### A comparison of formation energy, mean nearest-neighbour distance, maximum zone-centre phonon frequency without LO shift and minimum direct gap across crystals of three elements

Listed below are 6 crystals of three elements, each with its formation energy, mean nearest-neighbour distance, maximum zone-centre phonon frequency without LO shift and minimum direct gap, all calculated with PBE as implemented in VASP.

| crystal | structure | formation energy (eV/atom) | mean nearest-neighbour distance (Å) | max. phonon at Γ, no LO shift (cm⁻¹) | minimum direct gap (eV) |
|---|---|---|---|---|---|
| Si4Ge5Sn | I-4m2 | 0.06 | 2.4570 | 384.9 | 0.3 |
| AlGaO3 | I4/mcm | -2.00 | 1.9025 | 1151.9 | 0.5 |
| Rb2Sn2O3 | R-3m | -1.43 | 2.3799 | 640.5 | 1.2 |
| SrSnO3 | cubic perovskite | -2.18 | 2.2263 | 652.9 | 1.8 |
| Li2AgF3 | P6_3/mcm | -2.23 | 2.1259 | 488.7 | 2.0 |
| CsRbCl2 | P4/mmm | -1.93 | 3.5320 | 142.8 | 4.9 |

A higher formation energy is, for the most part, accompanied by a larger mean nearest-neighbour distance. Si4Ge5Sn departs from this trend. Its formation energy is higher than that of CsRbCl2 (0.06 eV/atom against -1.93 eV/atom), yet its mean nearest-neighbour distance is smaller (2.4570 Å against 3.5320 Å). The formation energy ranges from -2.23 eV/atom for Li2AgF3 to 0.06 eV/atom for Si4Ge5Sn.